Computed maximum atomic spin moment and maximum gap near the Fermi level across point defects in crystals that contain selenium

Using VASP 6.6.1 with HSE06, we calculated the maximum atomic spin moment and maximum gap near the Fermi level of 15 point defects in crystals that contain selenium. The results are tabulated here. Before the present calculations, each structure was relaxed with PBEsol.

| crystal | crystal structure | defect | max. spin moment of an atom (μB) | max. gap near the Fermi level (eV) |
|---|---|---|---|---|
| K3BaSe2Cl | P4/mmm | K interstitial, cell of 29 atoms | 0.01 | 1.093 |
| PtSe2 | – | 8.33% In, sheet | 0.04 | 1.602 |
| CdSe | zinc blende | In-doped, cell of 32 atoms | 0.07 | 1.118 |
| GaSe | – | Si-doped, sheet, cell of 36 atoms | 0.08 | 2.055 |
| HfSe2 | – | 7.14% Br, sheet | 0.12 | 1.131 |
| GeBiSbSe4 | – | Mg-doped, sheet, cell of 28 atoms | 0.13 | 0.489 |
| GaInSe2 | – | 25% Cd, sheet | 0.14 | 1.370 |
| Ga4Se3S | – | Cd-doped, sheet, cell of 32 atoms | 0.17 | 1.803 |
| ZnCdSeS | P3m1 | P-doped, cell of 36 atoms | 0.22 | 1.627 |
| Rb4TiSe4 | P-43m | Rb interstitial, cell of 37 atoms | 0.22 | 1.763 |
| Sb2Te2Se | – | Sb vacancy (next to 6 Te), sheet, cell of 34 atoms | 0.23 | 1.062 |
| MoSeS | – | 25% As, sheet | 0.26 | 1.530 |
| Cd2SeS | P3m1 | Bi-doped, cell of 36 atoms | 0.42 | 0.380 |
| MgZnCd2Se4 | Cm | Bi-doped, cell of 32 atoms | 0.45 | 1.602 |
| MnGeP2Se6 | – | Ge-on-P antisite, sheet, cell of 30 atoms | 4.31 | 1.380 |

Within this table, maximum gap near the Fermi level gives little indication of maximum atomic spin moment. Maximum atomic spin moments range from 0.01 μB for the K interstitial in K3BaSe2Cl to 4.31 μB for the Ge-on-P antisite in MnGeP2Se6. Despite similar maximum gaps near the Fermi level, 1.370 eV for GaInSe2 with 25% Cd and 1.380 eV for the Ge-on-P antisite in MnGeP2Se6, their maximum atomic spin moments differ clearly: 0.14 μB against 4.31 μB.